## Computed density, bulk modulus and formation energy for a set of crystals that contain boron

Listed below are density, bulk modulus and formation energy for 9 crystals that contain boron. None of the values is measured, since all come from PET-OMAD-S calculations in UPET.

```
crystal            density (g/cm³)  bulk modulus (GPa)  formation energy (eV/atom)
InB2N3 (Cm)                  4.638                 157                     -0.7087
AlIn6BP6N2 (Imm2)            4.846                  85                     -0.1137
InSiB (P6_3/mmc)             4.985                  70                      0.3245
InBSb2 (R3m)                 6.094                  56                      0.4116
ScTaB2 (Pmn2_1)              8.710                 182                     -0.7104
AlB4SbAs4 (Cm)               5.080                 107                      0.0778
Re3WB8 (Imm2)               12.652                 317                     -0.4474
Nb6BC3 (Amm2)                8.445                 253                     -0.3923
Ti6GaSiB (P-6)               5.011                 132                     -0.5831
```

- Crystals with a higher formation energy tend to have a lower bulk modulus.
- One exception concerns Re3WB8 and InB2N3. Of the two, Re3WB8 has the higher formation energy, at -0.4474 eV/atom compared with -0.7087 eV/atom. Its bulk modulus of 317 GPa is nevertheless higher than the 157 GPa found for InB2N3.
- Averaged over the 4 crystals that contain indium, the bulk modulus is 92 GPa. For the rest of the table the mean is 198 GPa.
- Of the crystals listed, Re3WB8 has the highest bulk modulus, at 317 GPa. The lowest bulk modulus belongs to InBSb2, at 56 GPa.